Formation energy, Young's modulus and Debye temperature of crystals that contain aluminium

The values in the following table are the formation energy, Young's modulus and Debye temperature of 12 crystals that contain aluminium. I obtained them from SevenNet-0 calculations carried out in SevenNet 0.13.0.

| crystal | structure | formation energy (eV/atom) | Young's modulus (GPa) | elastic Debye temperature (K) |
|---|---|---|---|---|
| Ti6AlSn | P-3m1 | −0.34 | 49.5 | 239 |
| AlGa2SbP2 | P3m1 | −0.34 | 64.5 | 282 |
| Al3NiAg | P3m1 | −0.32 | 72.1 | 299 |
| Al3BSbAs3 | Ima2 | −0.16 | 74.9 | 312 |
| Al5Ni3CuRu | P4mm | −0.62 | 87.8 | 324 |
| AlCuPd2 | Pmmm | −0.55 | 89.2 | 263 |
| NaLiAl2O4 | C222_1 | −2.68 | 106.2 | 583 |
| Al2CoRh | Heusler | −0.86 | 121.1 | 358 |
| AlInO3 | R3c | −2.25 | 209.0 | 558 |
| AlGaO3 | R3m | −2.42 | 217.5 | 642 |
| Ca2TaAlO6 | Fm-3m | −3.06 | 244.5 | 612 |
| Hf6AlC7 | R-3m | −0.80 | 345.3 | 496 |

On the whole, the formation energy is lower where the Debye temperature is higher. Al3BSbAs3 has a higher Debye temperature than AlCuPd2 (312 K against 263 K), yet its formation energy is higher: −0.16 eV/atom against −0.55 eV/atom. Averaged over the 4 crystals that contain oxygen, the formation energy comes to −2.60 eV/atom, against −0.50 eV/atom for the rest. No crystal here exceeds the formation energy of Al3BSbAs3, which is −0.16 eV/atom, and none falls below that of Ca2TaAlO6, which is −3.06 eV/atom.